## A table of outward shift of the neighbours and maximum shift of a host atom for point defects in crystals that contain aluminium

Below are 10 point defects in crystals that contain aluminium with their outward shift of the neighbours and maximum shift of a host atom, calculated with PBEsol using GPAW 26.7.0.

| crystal | crystal structure | defect | mean outward shift of neighbours (Å) | max. shift of a host atom (Å) |
|---|---|---|---|---|
| LiAlS2 | P3m1 | Al vacancy, cell of 35 atoms | 0.118 | 1.84 |
| AlGa2As3 | Imm2 | As-on-Al antisite, cell of 30 atoms | 0.118 | 0.14 |
| AlGa5As6 | Cm | As-on-Ga antisite (site 3 of 5), cell of 24 atoms | 0.084 | 0.12 |
| Al2GaAs3 | Cc | Al-on-Ga antisite, cell of 36 atoms | -0.006 | 0.01 |
| AlIn2As2P | Imm2 | As-on-In antisite, cell of 30 atoms | -0.018 | 0.06 |
| Al2GaIn3Sb6 | P3m1 | In-on-Sb antisite (next to 4 Al), cell of 36 atoms | -0.034 | 0.09 |
| MnAlGe | P4/nmm | Mn vacancy, cell of 23 atoms | -0.037 | 0.12 |
| Al3Cu3Ir2 | P3m1 | Ir vacancy (next to 4 Al and 7 Cu), cell of 31 atoms | -0.092 | 0.29 |
| Al2AsP | P-4m2 | P vacancy, cell of 63 atoms | -0.224 | 0.25 |
| AlGa4As5 | R3m | Ga vacancy (site 3 of 4), cell of 29 atoms | -0.268 | 0.28 |

The outward shift of the neighbours and the maximum shift of a host atom show no clear relation in this table.